The table lists the elastic constant C12, Debye temperature and elastic constant C13 of 7 crystals that contain bismuth, calculated with HSE06 in VASP.

```
crystal,structure,C12 (GPa),elastic Debye temperature (K),C13 (GPa)
GaBiSO6,P312,157.54,505,97.92
GaBiSeO6,P312,137.90,471,96.23
GaBiTeO6,P312,130.85,441,98.04
GaWBiO6,P312,135.34,406,101.05
YBiO3,P-3m1,140.99,294,102.01
NaBeBi,P6_3/mmc,28.74,231,6.98
Bi2O3,P-3m1,124.93,226,100.31
```

At 505 K, the Debye temperature of GaBiSO6 is the highest in the table. The lowest is that of Bi2O3, at 226 K. Where the elastic constant C12 is higher, the Debye temperature is mostly higher too. YBiO3 departs from this pattern relative to GaBiTeO6. Its elastic constant C12 is higher, 140.99 GPa against 130.85 GPa, while its Debye temperature is lower, 294 K against 441 K. The Debye temperature decreases steadily in the series GaBiSO6 505 K, GaBiSeO6 471 K, GaBiTeO6 441 K. Of the crystals, 4 contain gallium. Their mean Debye temperature is 456 K, compared with 250 K for the remainder.